For 8 crystals of space group P3_121 that contain oxygen, density and lattice parameter a were computed. The method was PET-OMat-S+D3(BJ), and the program was UPET 0.3.1. The table shows the results. The column for mean atomic mass is not a result of the calculations. It is taken from the formula.

| crystal | mean atomic mass (u) | density (g/cm³) | a (Å) |
|---|---|---|---|
| SiO2 | 20.0 | 2.630 | 4.9203 |
| GeO2 | 34.9 | 4.226 | 4.9882 |
| AlPO4 | 20.3 | 2.608 | 4.9465 |
| SrLi2SiO4 | 24.2 | 3.570 | 5.0106 |
| AlSbO4 | 35.5 | 3.904 | 5.1417 |
| GaPO4 | 27.4 | 3.527 | 4.9060 |
| AlAsO4 | 27.7 | 3.334 | 5.0224 |
| Hg3SO6 | 73.0 | 8.048 | 7.1577 |

- Where the mean atomic mass is higher, the density is mostly higher too.
- Compare AlAsO4 and SrLi2SiO4. For AlAsO4, the mean atomic mass is 27.7 u, for SrLi2SiO4 it is 24.2 u. So the mean atomic mass of AlAsO4 is higher. But the density of AlAsO4, 3.334 g/cm³, is lower than that of SrLi2SiO4, 3.570 g/cm³.
- Why is AlAsO4 less dense than SrLi2SiO4, with heavier atoms? Its volume per atom is larger, 13.771 Å³ against 11.256 Å³. Since density is mean atomic mass over volume per atom, this fully explains it.
- Going down the group, the density rises steadily: AlPO4 2.608 g/cm³, AlAsO4 3.334 g/cm³, AlSbO4 3.904 g/cm³.
- Hg3SO6 has the highest density in the table, 8.048 g/cm³. The lowest density belongs to AlPO4, with 2.608 g/cm³.